**Results for crystals of space group C2/m: band gaps**

I've put the band gaps of 10 crystals of space group C2/m into the table below. The figures come from rVV10 calculations run in Quantum ESPRESSO. The crystal structures themselves come from an earlier relaxation with PBEsol. I worked out the mean atomic mass from each formula, so it isn't a product of the calculations.

```
crystal    band gap (eV)  mean atomic mass (u)
W3Mo2Si10            0.0                    68
Cd2As2O7             1.6                    44
MgCd2C3N6            2.3                    31
BiTeS                0.0                   123
KSc2CuO4             2.6                    32
TaInN2O              0.7                    68
Mg2As2O7             3.2                    28
Mg2CdC3N6            2.8                    23
Ti5NbO12             0.0                    29
BaC2                 1.8                    54
```

There is a general tendency for the band gap to be smaller where the mean atomic mass is higher. The trend breaks down for BaC2 and Ti5NbO12. Although BaC2 has the higher mean atomic mass of the two (54 u and 29 u), its band gap is larger than that of Ti5NbO12 (1.8 eV and 0.0 eV). Split the table into the 3 crystals that contain magnesium and the rest, and the mean band gap is 2.8 eV in the first group and 1.0 eV in the second.